Here the ionisation energy and mean nearest-neighbour distance of 14 films with (110) faces are shown. Each value was calculated in GPAW 26.7.0, with PBEsol as the method.

| crystal | crystal structure | film | ionisation energy (eV) | mean nearest-neighbour distance (Å) |
|---|---|---|---|---|
| AgGaS2(110) | I-42d | 12.0 Å | 5.984 | 2.3245 |
| Na3Li2I5(110) | – | 11 Å, Li at the surface | 5.926 | 2.9900 |
| LiI(110) | rock salt | 8.4 Å | 5.844 | 2.7673 |
| ZnSe(110) | zinc blende | 13.9 Å | 5.653 | 2.4099 |
| Cs2RbI3(110) | I4/mmm | 15.1 Å | 5.507 | 3.6909 |
| Cd3Te2Se(110) | – | 14 Å, Se at the surface | 5.357 | 2.6991 |
| AlAs(110) | zinc blende | 10.0 Å | 5.354 | 2.4447 |
| MgGeP2(110) | I-42d | 6.1 Å | 5.307 | 2.3402 |
| ZnSiAs2(110) | I-42d | 7.9 Å | 5.106 | 2.3561 |
| Cs3I2Br(110) | P4/mmm | 12.5 Å | 5.077 | 3.7302 |
| NaC(110) | I4_1/acd | 11.9 Å | 4.936 | 1.8978 |
| GaSb(110) | zinc blende | 4.3 Å | 4.854 | 2.6056 |
| SrO(110) | rock salt | 7.2 Å | 3.237 | 2.3714 |
| CsNa2Bi(110) | Heusler | 5.7 Å | 2.147 | 3.2764 |

If the mean nearest-neighbour distance and the ionisation energy of the crystals are compared, no clear pattern is found.